The table below lists surface energy and minimum direct gap for 10 films that contain caesium. All values were calculated with PBEsol in GPAW.

```
crystal           crystal structure    film  surface energy (J/m²)  minimum direct gap (eV)
CsAuBr3(100)                 I4/mmm  15.3 Å                  0.139                      0.9
Cs5Br4Cl(100)                  I4/m  11.3 Å                  0.130                      4.1
CsLiS(11-20)               P6_3/mmc   4.3 Å                  0.306                      2.0
CsGaSe3(010)                 P2_1/c  19.2 Å                  0.108                      1.8
CsF(110)                  rock salt   4.3 Å                  0.205                      4.5
Cs4CuRhC4(11-20)              P-3m1   5.6 Å                  0.150                      0.6
Cs2PtH6(110)                  Fm-3m   9.4 Å                  0.173                      3.7
CsHClF(010)                    Ima2   3.4 Å                  0.126                      5.1
CsInO2(11-20)              P6_3/mmc   5.1 Å                  0.529                      1.8
Cs2HF(11-20)                   R-3m   4.3 Å                  0.179                      2.5
```

Surface energy and minimum direct gap don't seem to be related here in any clear way. The minimum direct gap ranges from 0.6 eV for Cs4CuRhC4(11-20) to 5.1 eV for CsHClF(010).